## Calculated band gap and effective electron mass of crystals of space group P2

I used GPAW with PBEsol to calculate the band gap and effective electron mass of 12 crystals of space group P2. The table collects the results.

| crystal | band gap (eV) | electron mass (mₑ) |
|---|---|---|
| Zn6AsP2Br3 | 0.409 | 0.4 |
| GeSn3O8 | 1.254 | 0.2 |
| AlGaHgS4 | 1.911 | 0.2 |
| HfGe3O8 | 2.652 | 0.3 |
| ScNb2InO8 | 3.263 | 1.9 |
| TaNbIn2O8 | 3.353 | 1.2 |
| WGePbO6 | 3.387 | 1.4 |
| ScTa2AlO8 | 3.522 | 1.8 |
| TiSiCO6 | 3.626 | 2.4 |
| Zr3HfO8 | 4.331 | 1.5 |
| Hf2TiSi3O12 | 4.360 | 2.4 |
| ZrSiGeO6 | 4.572 | 0.8 |

The band gap of ZrSiGeO6, 4.572 eV, is the largest in the table, and that of Zn6AsP2Br3, 0.409 eV, is the smallest. Where the effective electron mass is larger, the band gap tends to be larger too. The tendency does not hold for ScNb2InO8 and ZrSiGeO6. The effective electron mass of ScNb2InO8 is larger (1.9 mₑ against 0.8 mₑ), but its band gap (3.263 eV) is smaller than that of ZrSiGeO6 (4.572 eV). Averaged over the 3 crystals that contain silicon, the band gap is 4.186 eV. For the rest it is 2.676 eV.